Computed band gaps across crystals of space group I-42d

For 8 crystals of space group I-42d, the band gaps shown below come from calculations with rSCAN, run in GPAW 26.7.0. The structures themselves come from an earlier relaxation with PBE. No calculation was needed for the mean atomic mass, which the formula determines.

| crystal | band gap (eV) | mean atomic mass (u) |
|---|---|---|
| AuBS2 | 1.722 | 68 |
| YCuS2 | 1.561 | 54 |
| GaCuSe2 | 0.306 | 73 |
| CuInS2 | 0.232 | 61 |
| AlAgS2 | 2.361 | 50 |
| AgBS2 | 2.369 | 46 |
| AlCuS2 | 2.089 | 39 |
| AgGaS2 | 1.346 | 60 |

AgBS2 tops the list for band gap with 2.369 eV, while CuInS2 comes last with 0.232 eV. By and large, the higher the mean atomic mass, the smaller the band gap. The tendency has exceptions, among them AuBS2 and AgGaS2. Although the mean atomic mass of AuBS2 is higher, at 68 u against 60 u, its band gap is larger: 1.722 eV against 1.346 eV.